### Worked example: elastic constant C44 and electronic permittivity of crystals of space group P-3m1

Consider 14 crystals of space group P-3m1. For each of them, elastic constant C44 and electronic permittivity were calculated with PBEsol, using the unnamed plane-wave code, and the results are collected in the table.

```
crystal     C44 (GPa)  electronic relative permittivity
Sc2AlN3         147.0                             9.373
Ba2SrTi3O9      111.7                             6.596
Ba3Ti2SnO9      104.5                             5.735
Ba2CaTi3O9      102.9                             6.593
Sc2GaN3          99.1                             9.704
Ba3ZrSn2O9       99.0                             4.715
Y2O3             87.2                             4.502
Ca2MgO3          85.6                             3.770
Ca2ZnO3          56.9                             4.322
SrCd2F6          40.0                             2.685
Ba2MgS3          34.3                             5.575
K3NaSe2O8        14.6                             2.558
Cs5RbI6           8.3                             2.877
Rb4NbGaF12        1.6                             2.157
```

Next, set electronic permittivity against elastic constant C44. On the whole, the crystals with a higher electronic permittivity are those with a higher elastic constant C44. Ba2MgS3 runs against this trend. Its electronic permittivity is higher than that of Ca2MgO3 (5.575 against 3.770), yet its elastic constant C44 is lower (34.3 GPa against 85.6 GPa). The elastic constant C44 ranges from 1.6 GPa for Rb4NbGaF12 up to 147.0 GPa for Sc2AlN3. Among the crystals, 3 contain titanium. Their mean elastic constant C44 is 106.4 GPa, while that of the others is 61.2 GPa.